Formation energy, mean nearest-neighbour distance and Poisson's ratio for a set of crystals that contain cadmium

For 10 crystals that contain cadmium I computed the formation energy, mean nearest-neighbour distance and Poisson's ratio with MACE-MPA-0 in MACE 0.3.16, and the results are collected in the table below.

\begin{tabular}{lrrr}
\hline
crystal & formation energy (eV/atom) & mean nearest-neighbour distance (Å) & Poisson's ratio \\
\hline
ZnCdSb2O7 (Imma) & -1.49 & 2.0404 & 0.2666 \\
MgZn2CdO4 (R3m) & -1.72 & 2.0157 & 0.3532 \\
ZnCd3Si2Ge2O12 (P1) & -1.76 & 1.9131 & 0.2797 \\
Mg3CdCu8 (P-4m2) & -0.12 & 2.6220 & 0.3054 \\
CdTe (NiAs type) & -0.29 & 3.0742 & 0.4137 \\
MgZn2CdO4 (Amm2) & -1.72 & 2.0164 & 0.3729 \\
Zn5CdSeS5 (P3m1) & -0.75 & 2.3827 & 0.3128 \\
MgZn2CdO4 (P3m1) & -1.74 & 2.0190 & 0.3659 \\
CdSiGeSnO7 (P1) & -2.03 & 1.7736 & 0.3250 \\
MgZnCd2O4 (P-4m2) & -1.63 & 2.0642 & 0.3735 \\
\hline
\end{tabular}

Looking at the Poisson's ratio, the extremes are CdTe at 0.4137 and ZnCdSb2O7 at 0.2666. In this table the Poisson's ratio and the mean nearest-neighbour distance show no clear relation to each other.